I've put the gap between filled and empty levels, substitution energy and maximum atomic spin moment of 10 point defects in crystals that contain calcium into the table below. The figures come from PBE calculations run in VASP 6.6.1.

```
crystal	crystal structure	defect	gap between filled and empty levels (eV)	substitution energy (eV)	max. spin moment of an atom (μB)
CaSnF6	R-3	In-doped, cell of 32 atoms	0.0	3.638	0.126
CaCN2	R-3m	B-doped, cell of 32 atoms	0.0	1.140	0.211
Ca3PbF8	Cmmm	S-doped, cell of 24 atoms	0.4	6.179	0.362
CaMnF4	I4/mcm	In-doped, cell of 24 atoms	0.1	5.938	4.542
Ca2ZrHfS6	R3	P-doped, cell of 30 atoms	0.3	2.595	0.295
CaAlF5	C2/c	Pb-doped, cell of 28 atoms	0.1	7.176	0.330
CaMgF4	Cmmm	Sb-doped, cell of 24 atoms	1.0	5.726	0.363
Ca2HN	P-3m1	Si-doped, cell of 36 atoms	0.0	4.371	0.183
CaCdF4	R-3m	Au-doped, cell of 24 atoms	0.8	9.952	0.627
BaCaF4	R-3m	Na-doped, cell of 24 atoms	0.0	6.130	0.175
```

There is a general tendency for the maximum atomic spin moment to be larger where the gap between filled and empty levels is larger. Take S-doped Ca3PbF8 and In-doped CaMnF4, which do not fit: the gap between filled and empty levels of S-doped Ca3PbF8 is larger (0.4 eV, against 0.1 eV for In-doped CaMnF4), whilst its maximum atomic spin moment is smaller (0.362 μB, against 4.542 μB). The maximum atomic spin moment ranges from 0.126 μB for In-doped CaSnF6 up to 4.542 μB for In-doped CaMnF4.